Outward shift of the neighbours and maximum gap near the Fermi level for caesium vacancies: calculated values

For 17 caesium vacancies, we calculated outward shift of the neighbours and maximum gap near the Fermi level with PBE as implemented in VASP 6.6.1, and the results are collected below.

```
crystal	crystal structure	defect	mean outward shift of neighbours (Å)	max. gap near the Fermi level (eV)
Cs2SnI6	Fm-3m	Cs vacancy, cell of 35 atoms	0.06	0.25
Cs5AgSe3	P-62m	Cs vacancy (3-fold site), cell of 26 atoms	0.30	0.97
CsPt2Se3	R-3m	Cs vacancy, cell of 23 atoms	0.01	0.98
Cs2Se5	P2_12_12_1	Cs vacancy (9-fold site), cell of 27 atoms	0.05	1.01
Cs2InAgCl6	Fm-3m	Cs vacancy, cell of 29 atoms	0.06	1.07
CsSb2S4	P-1	Cs vacancy, cell of 27 atoms	0.06	1.13
CsAuBr3	I4/mmm	Cs vacancy, cell of 29 atoms	0.06	1.17
Cs2CdHgF6	Fm-3m	Cs vacancy, cell of 29 atoms	0.08	1.88
Cs2Na2TeS	P4mm	Cs vacancy (14-fold site), cell of 23 atoms	-0.05	2.11
Cs2HgO2	I4/mmm	Cs vacancy, −2% biaxial strain in the (001) plane, cell of 24 atoms	0.26	2.19
CsRbH2	R-3m	Cs vacancy, cell of 27 atoms	0.27	2.77
Cs3ScV2O8	P-3m1	Cs vacancy (12-fold site), cell of 27 atoms	0.12	3.06
CsGaS2	C2/c	Cs vacancy, cell of 31 atoms	0.10	3.15
CsI	CsCl type	Cs vacancy, cell of 31 atoms	0.13	3.72
Cs2CdFeC6N6	Fm-3m	Cs vacancy, cell of 31 atoms	0.04	3.75
CsRbGeF6	F-43m	Cs vacancy, cell of 35 atoms	0.06	6.02
Cs2NaYF6	Fm-3m	Cs vacancy, cell of 29 atoms	0.07	6.92
```

Knowing the maximum gap near the Fermi level of a crystal here tells you little about its outward shift of the neighbours. For the outward shift of the neighbours, the extremes are the Cs vacancy in Cs5AgSe3 (0.30 Å) and the Cs vacancy in Cs2Na2TeS (-0.05 Å). Compare the Cs vacancy in Cs5AgSe3 and the Cs vacancy in CsPt2Se3: almost equal in maximum gap near the Fermi level (0.97 eV against 0.98 eV), but well apart in outward shift of the neighbours (0.30 Å against 0.01 Å).